Elastic constant C44, longitudinal speed of sound, formation energy and elastic constant C11 calculated for crystals of space group R3m that contain copper

We calculated the elastic constant C44, longitudinal speed of sound, formation energy and elastic constant C11 of 17 crystals of space group R3m that contain copper with PET-OMat-S, using UPET 0.3.1, and collect the results in the table below.

```
crystal,C44 (GPa),longitudinal speed of sound (km/s),formation energy (eV/atom),C11 (GPa)
Cu4SeC4S3N4,11,4.81,0.117,54.88
Co2Cu2Pt,60,4.89,0.095,324.01
Ti3Cu7Mo3,59,5.20,0.062,223.00
Al2Co2Cu3,50,5.36,0.023,202.40
Al2Co2Cu,63,5.76,0.008,191.12
AlCu3Ag,33,4.59,0.006,170.83
Al2CoCu2,57,5.51,-0.008,173.90
CrCuAsBr,17,3.69,-0.024,71.07
Al2CuAg2,33,4.54,-0.033,138.70
CuGeTeS,26,3.84,-0.043,86.44
TiAl2Cu,43,5.81,-0.088,140.50
Al5NiCu,25,5.71,-0.153,139.10
CuSnTeSe,22,3.47,-0.164,77.53
AlCu2Ir,33,4.51,-0.243,281.98
Al2Cu2Pt,46,4.57,-0.263,170.56
CdCuSe2,9,3.44,-0.300,65.72
NbCu3Se3S,27,3.61,-0.540,66.13
```

Among the crystals considered, Al2Co2Cu has the highest elastic constant C44 (63 GPa), whereas CdCuSe2 has the lowest elastic constant C44 (9 GPa). For the majority of entries, a crystal whose elastic constant C11 is higher than that of another also has a higher elastic constant C44. For AlCu2Ir and Al2CoCu2 the trend is reversed: AlCu2Ir has the higher elastic constant C11 of the two (281.98 GPa against 173.90 GPa), while its elastic constant C44 is lower (33 GPa against 57 GPa). The elastic constant C11 of AlCu3Ag (170.83 GPa) is close to that of Al2CoCu2 (173.90 GPa), while the elastic constant C44 of AlCu3Ag (33 GPa) departs clearly from that of Al2CoCu2 (57 GPa).